The table below lists the mean nearest-neighbour distance and surface energy of 13 films with (11-20) faces, all calculated with PET-MAD-S 1.6+D3(BJ) in UPET.

```
crystal           crystal structure   film  mean nearest-neighbour distance (Å)  surface energy (J/m²)
In3SbAsP(11-20)                P3m1  8.9 Å                                 2.61                    0.6
GaIn3N4(11-20)                  R3m  8.6 Å                                 2.03                    1.6
ZnCd2Te3(11-20)                P3m1  6.9 Å                                 2.69                    0.4
Ga2AsP(11-20)                  P3m1  7.8 Å                                 2.35                    0.8
Zn5Te3Se2(11-20)                R3m  6.3 Å                                 2.49                    0.5
In2CS(11-20)                   P3m1  5.7 Å                                 2.24                    1.1
GaAl3N4(11-20)                 P3m1  6.3 Å                                 1.82                    2.6
Cd2PCl(11-20)                  P3m1  4.3 Å                                 2.46                    0.3
ZnSe(11-20)                wurtzite  6.1 Å                                 2.39                    0.6
AlInAs2(11-20)                  R3m  6.3 Å                                 2.48                    0.8
Al2CS(11-20)                   P3m1  8.6 Å                                 1.99                    1.4
GaAlAs2(11-20)                 P3m1  8.0 Å                                 2.42                    0.8
GaInN2(11-20)                  P3m1  8.4 Å                                 1.95                    1.6
```

The surface energy is highest for GaAl3N4(11-20), at 2.6 J/m², and lowest for Cd2PCl(11-20), at 0.3 J/m². The surface energy and the mean nearest-neighbour distance tend to move in opposite directions: crystals with a higher surface energy usually have a smaller mean nearest-neighbour distance. In3SbAsP(11-20) and Cd2PCl(11-20) go against the tendency. Although the surface energy of In3SbAsP(11-20) is higher (0.6 J/m² versus 0.3 J/m²), its mean nearest-neighbour distance is larger than that of Cd2PCl(11-20) (2.61 Å versus 2.46 Å). The mean surface energy is 1.9 J/m² for the 3 crystals that contain nitrogen and 0.7 J/m² for all the others.